This step of the workflow collects the maximum zone-centre phonon frequency without LO shift, elastic constant C13, mean nearest-neighbour distance and elastic constant C33 of 9 crystals of four elements, each calculated with PET-OMAD-S using UPET.

```
crystal,structure,"max. phonon at Γ, no LO shift (cm⁻¹)",C13 (GPa),mean nearest-neighbour distance (Å),C33 (GPa)
AlSbPN,R3m,646.5,26.66,2.10,156
Ti2TaNbN4,R3m,615.3,228.76,2.12,410
HfTi3CN3,R3m,670.6,165.83,2.14,436
HfMo2CN2,P3m1,667.6,256.89,2.16,398
Sc2GaIn2N5,R-3m,619.4,94.84,2.23,360
Zr2NbCN2,P3m1,619.2,176.73,2.24,395
HfRhSiP,P4/nmm,336.5,98.77,2.54,230
Cu2HgSiTe4,I-42m,344.1,46.26,2.59,65
Cd2Hg2Te3Se,R3m,178.0,29.90,2.75,67
```

The elastic constant C13 ranges from 26.66 GPa for AlSbPN to 256.89 GPa for HfMo2CN2. Across most of the table, the crystals with a higher elastic constant C33 are also the ones with a higher elastic constant C13. One exception is AlSbPN compared with Cu2HgSiTe4: its elastic constant C33 is higher, 156 GPa against 65 GPa, but its elastic constant C13 of 26.66 GPa is lower than the 46.26 GPa of Cu2HgSiTe4. Another case that does not follow the tendency is HfTi3CN3 compared with HfMo2CN2. With 436 GPa, HfTi3CN3 has the higher elastic constant C33 of the two, against 398 GPa for HfMo2CN2, but its elastic constant C13 of 165.83 GPa is lower than the 256.89 GPa found for HfMo2CN2. Among the crystals, 3 contain carbon. Their mean elastic constant C13 is 199.82 GPa, compared with 87.53 GPa for the remaining ones. The calculations describe the crystals as given, but they do not establish that all of them can be made. Some have so far existed only on paper.